The table below collects the electron affinity and layer spacing of 9 sheets that contain tellurium, all of which were calculated at the rVV10 level with the unnamed code.

| crystal | form | electron affinity (eV) | layer spacing (Å) |
|---|---|---|---|
| BiSbTeSe2 | turned 180°, Se over Se | 5.034 | 10.889 |
| Bi4Sb2Te9 | 2 layers | 4.718 | 10.378 |
| GeBiTe3 | 2 layers | 4.734 | 7.227 |
| SiBiTe3 | 3 layers | 4.360 | 7.174 |
| WMoTe4 | 4 layers | 4.003 | 7.124 |
| MoTe2 | 2 layers | 4.018 | 7.122 |
| SiSbTe3 | 4 layers | 4.415 | 7.088 |
| CrSiTe3 | 3 layers | 4.633 | 6.925 |
| Sn3TeSe8 | 2 layers | 5.765 | 6.240 |

The layer spacings do not follow the electron affinities in any recognisable way across these crystals.